## Crystals of space group P-3m1: density and mean nearest-neighbour distance

The table below lists the density and mean nearest-neighbour distance of 17 crystals of space group P-3m1, calculated with rev-vdW-DF2 in VASP 6.6.1. The column for mean atomic mass requires no calculation of the kind described above. It is determined by the formula.

\begin{tabular}{lrrr}
\hline
crystal & density (g/cm³) & mean nearest-neighbour distance (Å) & mean atomic mass (u) \\
\hline
NbWTe4 & 8.4 & 2.770 & 131 \\
WMoTe3Se & 8.5 & 2.675 & 124 \\
Sc2GeSb2Te7 & 5.9 & 2.949 & 108 \\
Pt2MoSe6 & 8.4 & 2.542 & 107 \\
In2Se3 & 5.9 & 2.732 & 93 \\
TiPtSe4 & 7.2 & 2.549 & 93 \\
NbMoSe4 & 6.6 & 2.574 & 84 \\
TiMo2Se6 & 6.4 & 2.554 & 79 \\
Zr2TiSe6 & 5.5 & 2.653 & 78 \\
BeTe & 4.9 & 2.461 & 68 \\
Al2Ge2Se5 & 5.0 & 2.654 & 66 \\
Mg2Al2Se5 & 3.9 & 2.475 & 55 \\
AsS & 4.3 & 2.546 & 53 \\
Al2Ge2S5 & 3.5 & 2.516 & 40 \\
CuAgB2C2 & 6.1 & 1.914 & 36 \\
Al2Ge2O5 & 4.6 & 2.068 & 31 \\
BeS & 2.2 & 2.088 & 21 \\
\hline
\end{tabular}

A higher mean atomic mass generally goes together with a higher density in this table. The tendency does not hold for BeTe and CuAgB2C2. Although the mean atomic mass of BeTe is higher (68 u, compared with 36 u), its density of 4.9 g/cm³ is lower than the 6.1 g/cm³ of CuAgB2C2. BeTe has heavier atoms than CuAgB2C2, yet it is less dense. The reason is the volume per atom, 23.372 Å³ for BeTe and 9.868 Å³ for CuAgB2C2, which outweighs the difference in mass. For Al2Ge2O5 4.6 g/cm³, Al2Ge2S5 3.5 g/cm³, Al2Ge2Se5 5.0 g/cm³, which differ only by one element taken down its group, no uniform direction of change in the density is found. Taking the 3 crystals that contain sulfur as a group gives a mean density of 3.3 g/cm³, compared with 6.2 g/cm³ for the rest of the table.